For 11 films with (010) faces that contain germanium, we report the density of states near the Fermi level and mean nearest-neighbour distance as obtained from calculations with LDA, run in GPAW.

| crystal | crystal structure | film | DOS within 0.2 eV of the Fermi level (states/eV per atom) | mean nearest-neighbour distance (Å) |
|---|---|---|---|---|
| Si4GeC(010) | Imm2 | 3.6 Å | 0.37 | 2.1921 |
| Ni2SiGe(010) | P2_1/m | 10.1 Å | 0.37 | 2.2496 |
| NiGe(010) | Pnma | 5.1 Å | 0.46 | 2.2833 |
| Ti2Si2GeC(010) | – | 8 Å, C at the surface | 0.53 | 2.3335 |
| NiPdSiGe(010) | Pmn2_1 | 11.1 Å | 0.45 | 2.3355 |
| NiPtGe2(010) | Pmc2_1 | 17.8 Å | 0.43 | 2.3683 |
| Ti2TaSi2Ge(010) | – | 8 Å, Ta at the surface | 0.74 | 2.5112 |
| TaSiGe(010) | Fdd2 | 4.4 Å | 0.57 | 2.5265 |
| TiSiGe(010) | Fdd2 | 6.4 Å | 0.97 | 2.5688 |
| TiTaGe2(010) | Amm2 | 8.9 Å | 0.79 | 2.6077 |
| HfTiGe2(010) | Amm2 | 7.5 Å | 0.75 | 2.6416 |

Among the crystals listed, the largest mean nearest-neighbour distance belongs to HfTiGe2(010) (2.6416 Å) and the smallest mean nearest-neighbour distance to Si4GeC(010) (2.1921 Å). In general, the mean nearest-neighbour distance follows the density of states near the Fermi level: where the density of states near the Fermi level is higher, the mean nearest-neighbour distance is usually larger too. An example that runs the other way is NiGe(010), whose density of states near the Fermi level of 0.46 states/eV per atom is higher than the 0.43 states/eV per atom of NiPtGe2(010), while its mean nearest-neighbour distance, 2.2833 Å, is smaller than the 2.3683 Å found for NiPtGe2(010).